Crystals of three elements: calculated density and volume per atom

For 11 crystals of three elements, the density and volume per atom were calculated with PBE, using SIESTA. The results are given in the table below. The mean atomic mass is not a result of the calculations, but follows directly from the formula.

| crystal | structure | mean atomic mass (u) | density (g/cm³) | volume per atom (Å³) |
|---|---|---|---|---|
| GaAlN2 | P3m1 | 31.18 | 4.59 | 11.3 |
| SrCu2N2 | P2/m | 48.55 | 5.61 | 14.4 |
| Hg2PbP2 | Cmcm | 134.07 | 9.38 | 23.7 |
| Mg10CdPb | P-62m | 46.89 | 3.36 | 23.2 |
| WMo5N6 | C2/m | 62.30 | 10.20 | 10.1 |
| InCuO2 | P4mm | 52.59 | 7.03 | 12.4 |
| TaBO4 | I4_1/amd | 42.63 | 7.81 | 9.1 |
| TaNbW2 | Cmm2 | 160.38 | 15.57 | 17.1 |
| Al4CoNi | I422 | 37.59 | 4.42 | 14.1 |
| NbW3C3 | R3m | 97.21 | 13.89 | 11.6 |
| Y3GaN4 | P3m1 | 49.06 | 4.88 | 16.7 |

The density is highest for TaNbW2, at 15.57 g/cm³, and lowest for Mg10CdPb, at 3.36 g/cm³. As a general tendency, the mean atomic mass is higher where the density is higher. An exception is found in TaBO4 and Y3GaN4: although the density of TaBO4 is higher (7.81 g/cm³ against 4.88 g/cm³), its mean atomic mass is lower than that of Y3GaN4 (42.63 u against 49.06 u). Y3GaN4 is less dense than TaBO4 despite its heavier atoms. Since density is the mean atomic mass over the volume per atom, this follows from the larger volume per atom of Y3GaN4, 16.7 Å³ against 9.1 Å³. Separating the 3 crystals that contain tungsten from the rest gives a mean density of 13.22 g/cm³ for the former and 5.88 g/cm³ for the latter.